Table of density of states near the Fermi level, mean nearest-neighbour distance and density for crystals that contain palladium

For this exercise we computed the density of states near the Fermi level, mean nearest-neighbour distance and density of 13 crystals that contain palladium with PBE, using CP2K, and collected the results in the following table. The column with the mean atomic mass is derived from the formula and does not come from the calculations.

```
crystal      structure  DOS within 0.2 eV of the Fermi level (states/eV per atom)  mean nearest-neighbour distance (Å)  density (g/cm³)  mean atomic mass (u)
Fe3PdN           Pm-3m                                                        0.8                                 2.09              8.3                  57.6
CoPdSiGe            Pm                                                        0.3                                 2.36              7.8                  66.5
NiPd3Si2Ge2         Pm                                                        0.3                                 2.43              7.9                  72.4
Pd3IrSi4            Pm                                                        0.2                                 2.43              8.7                  78.0
PdRu3SiGe3          Pm                                                        0.5                                 2.48              9.0                  82.0
CaPd2P2         I4/mmm                                                        0.4                                 2.51              6.1                  63.0
Nb3CoPd2Ge3       Amm2                                                        0.8                                 2.52              9.1                  85.4
HfTaPd2Si4          Pm                                                        0.3                                 2.54              8.8                  85.6
LiPd2Ge        Heusler                                                        0.5                                 2.65              8.5                  73.1
PdSb          P6_3/mmc                                                        0.7                                 2.70              7.3                 114.1
LaPd5           P6/mmm                                                        0.9                                 2.79              9.8                 111.8
LiIn2Pd        Heusler                                                        0.3                                 2.89              7.7                  85.8
Ca2MgHgPd         Imm2                                                        0.6                                 2.95              5.3                  82.3
```

Crystals with a higher mean atomic mass tend to have a larger mean nearest-neighbour distance as well. You can see an exception in PdSb and Ca2MgHgPd: PdSb has the higher mean atomic mass of the two, 114.1 u compared with 82.3 u, and still its mean nearest-neighbour distance (2.70 Å) is smaller than that of Ca2MgHgPd (2.95 Å).